Density of states near the Fermi level and degree of spin polarisation near the Fermi level in a set of crystals of two elements

For 10 crystals of two elements we calculated the density of states near the Fermi level and degree of spin polarisation near the Fermi level with BLYP, using VASP, and the results are collected in the following table. The calculations start from structures that had already been relaxed with PBEsol. The column with the mean atomic mass needs no calculation, since the formula fixes it.

```
crystal,structure,mean atomic mass (u),DOS within 0.2 eV of the Fermi level (states/eV per atom),degree of spin polarisation (%)
Fe3Sn,P6_3/mmc,71.56,0.656,11.1
Fe2C,Pnnm,41.23,0.823,52.6
MnZn,CsCl type,60.16,0.559,63.6
FeGe,P6_3/mmc,64.24,1.145,60.1
CrTe,NiAs type,89.80,0.737,36.0
Fe2B,I4/mcm,40.83,0.816,16.3
FeGe,P6/mmm,64.24,0.799,57.2
AuIr,WC type,194.59,1.328,6.9
Fe2Si,P6_3/mmc,46.59,0.984,43.1
Fe2Pb,P6_3/mmc,106.30,0.994,60.8
```

Knowing the degree of spin polarisation near the Fermi level of a crystal here tells us little about its mean atomic mass. MnZn has the highest degree of spin polarisation near the Fermi level here, 63.6 %, while AuIr has the lowest degree of spin polarisation near the Fermi level, 6.9 %.